### Strontium vacancies, maximum shift of a host atom and density of states near the Fermi level

For 8 strontium vacancies, maximum shift of a host atom and density of states near the Fermi level were calculated with PBE in Quantum ESPRESSO 7.5, and the table gives the results.

<table>
<tr><th>crystal</th><th>crystal structure</th><th>defect</th><th>max. shift of a host atom (Å)</th><th>DOS within 0.4 eV of the Fermi level (states/eV per atom)</th></tr>
<tr><td>SrCu5</td><td>P6/mmm</td><td>Sr vacancy, +3% biaxial strain in the (0001) plane, cell of 35 atoms</td><td>0.28</td><td>0.4</td></tr>
<tr><td>SrAuSi3</td><td>I4mm</td><td>Sr vacancy, cell of 24 atoms</td><td>0.08</td><td>0.3</td></tr>
<tr><td>Sr3Mg2Zr3</td><td>P-4m2</td><td>Sr vacancy (14-fold site), cell of 31 atoms</td><td>0.50</td><td>1.3</td></tr>
<tr><td>SrCaCu2O4</td><td>I4/mmm</td><td>Sr vacancy, cell of 31 atoms</td><td>0.25</td><td>0.4</td></tr>
<tr><td>SrPd2</td><td>cubic Laves</td><td>Sr vacancy, cell of 23 atoms</td><td>0.49</td><td>0.5</td></tr>
<tr><td>Sr3Ti2NbO9</td><td>P4/mmm</td><td>Sr vacancy (site 2 of 2), cell of 29 atoms</td><td>0.13</td><td>0.0</td></tr>
<tr><td>SrAl4</td><td>I4/mmm</td><td>Sr vacancy, cell of 24 atoms</td><td>0.06</td><td>0.3</td></tr>
<tr><td>SrPtSi</td><td>P2_13</td><td>Sr vacancy, cell of 23 atoms</td><td>0.14</td><td>0.4</td></tr>
</table>

Broadly, density of states near the Fermi level rises with maximum shift of a host atom. The Sr vacancy in Sr3Ti2NbO9 and the Sr vacancy in SrAl4 go against this tendency. The maximum shift of a host atom of the Sr vacancy in Sr3Ti2NbO9 is 0.13 Å and that of the Sr vacancy in SrAl4 is 0.06 Å, but the density of states near the Fermi level of the Sr vacancy in Sr3Ti2NbO9, 0.0 states/eV per atom, is lower than that of the Sr vacancy in SrAl4, 0.3 states/eV per atom. The largest maximum shift of a host atom is that of the Sr vacancy in Sr3Mg2Zr3, at 0.50 Å, and the smallest is that of the Sr vacancy in SrAl4, at 0.06 Å.